**Density and mean nearest-neighbour distance in a set of crystals of space group P-1**

Here we look at 8 crystals of space group P-1. Their density and mean nearest-neighbour distance were calculated with MACE-MPA-0 in MACE 0.3.16 and are given in the table.

```
crystal	density (g/cm³)	mean nearest-neighbour distance (Å)
CrWMo2B16	5.97	1.8703
Li4GeO4	2.94	1.8733
CuPbF6	5.27	2.0098
Li4SnO4	3.57	1.9775
Li4SiO4	2.30	1.8080
Ca2MgP2H4O10	2.83	1.4949
TaNbO5	6.66	1.8930
TiW2MoSi8	7.55	2.6042
```

TiW2MoSi8 has the highest density here, 7.55 g/cm³, while Li4SiO4 has the lowest density, 2.30 g/cm³. Crystals with a higher density mostly have a larger mean nearest-neighbour distance as well. Not every pair fits. CrWMo2B16 has a density of 5.97 g/cm³ and Li4SnO4 one of 3.57 g/cm³, so the density of CrWMo2B16 is higher, but the mean nearest-neighbour distance of CrWMo2B16 is smaller: 1.8703 Å, compared with 1.9775 Å for Li4SnO4. Taking only the 3 crystals that contain lithium, we get a mean density of 2.94 g/cm³. The other crystals give 5.66 g/cm³.